Calculated energy above the bulk, density of states near the Fermi level and net spin moment per atom of single layers

The energy above the bulk, density of states near the Fermi level and net spin moment per atom of 9 single layers were calculated with PBE+D3(BJ) in GPAW and are tabulated below.

| crystal | energy above the bulk (J/m²) | DOS within 0.2 eV of the Fermi level (states/eV per atom) | net moment per atom (μB) |
|---|---|---|---|
| VMn2SbTe5 | 0.67 | 0.647 | 1.26 |
| VAsBr | 0.64 | 0.980 | 0.33 |
| NbVAs2Br2 | 0.57 | 0.697 | 0.18 |
| NbFeTe3 | 0.56 | 0.386 | 0.39 |
| YMoSe3 | 0.52 | 0.458 | 0.24 |
| V2AsPS6 | 0.39 | 0.532 | 0.40 |
| VSn2S6 | 0.37 | 0.362 | 0.11 |
| NiPSeS2 | 0.37 | 0.329 | 0.38 |
| Mn3CrO8 | 0.27 | 0.321 | 0.92 |

In most cases the density of states near the Fermi level is higher where the energy above the bulk is higher. Although the energy above the bulk of NbFeTe3 is higher than that of V2AsPS6 (0.56 J/m² against 0.39 J/m²), its density of states near the Fermi level is lower (0.386 states/eV per atom against 0.532 states/eV per atom). The energy above the bulk of NbVAs2Br2 (0.57 J/m²) is close to that of NbFeTe3 (0.56 J/m²), while the density of states near the Fermi level is 0.697 states/eV per atom and 0.386 states/eV per atom respectively. The 3 crystals that contain arsenic have a mean density of states near the Fermi level of 0.736 states/eV per atom, the others one of 0.417 states/eV per atom.